Using GPAW with PBE, we calculated the band gaps of 8 crystals of space group Pm that contain phosphorus. The table summarizes the values. The calculations were performed on crystal structures previously relaxed with PBEsol. Unlike the other columns, the mean atomic mass comes from the formula alone, not from the calculations. It should be kept in mind that some of these crystals exist only on paper. Calculations like these cannot show whether they can be made.

| crystal | band gap (eV) | mean atomic mass (u) |
|---|---|---|
| GaAlP2 | 1.588 | 39.7 |
| AlGa2As2P | 1.172 | 57.9 |
| AlGa3As3P | 0.971 | 61.5 |
| Al6Sb2AsP3 | 0.690 | 47.8 |
| InBAsP | 0.000 | 57.9 |
| AlGa5As3PN2 | 0.000 | 54.9 |
| Al7GaP4N4 | 0.000 | 27.4 |
| MnFe3Co4P4 | 0.000 | 48.5 |

In this table, the band gap and the mean atomic mass show no clear relation to each other.